### Computed maximum atomic spin moment and volume per atom of crystals that contain iron

Below are the maximum atomic spin moment and volume per atom of 8 crystals that contain iron. All values were calculated with PBEsol using VASP 6.6.1.

```
crystal,structure,max. spin moment of an atom (μB),volume per atom (Å³)
La3Al2FeO9,Cmmm,1.209,10.7
Fe2Co3Pt3,P-4m2,2.925,12.6
CrFeI4,Cmmm,3.406,29.1
FeIr2Sn,Heusler,2.985,15.0
Fe3Ni2Pt,Pmma,2.740,11.7
BaSrFeBiO6,F-43m,2.469,13.7
MnFe2Ni3,P4/mmm,2.475,10.6
Fe7Ni2W,Amm2,2.488,11.3
```

Maximum atomic spin moment and volume per atom tend to rise together here: a larger volume per atom mostly comes with a larger maximum atomic spin moment. Not every pair follows this. For BaSrFeBiO6, the volume per atom is larger than for Fe3Ni2Pt (13.7 Å³ against 11.7 Å³), but the maximum atomic spin moment is smaller (2.469 μB against 2.740 μB). With almost equal volume per atom (10.7 Å³ for La3Al2FeO9, 10.6 Å³ for MnFe2Ni3), the two still differ clearly in maximum atomic spin moment: 1.209 μB and 2.475 μB.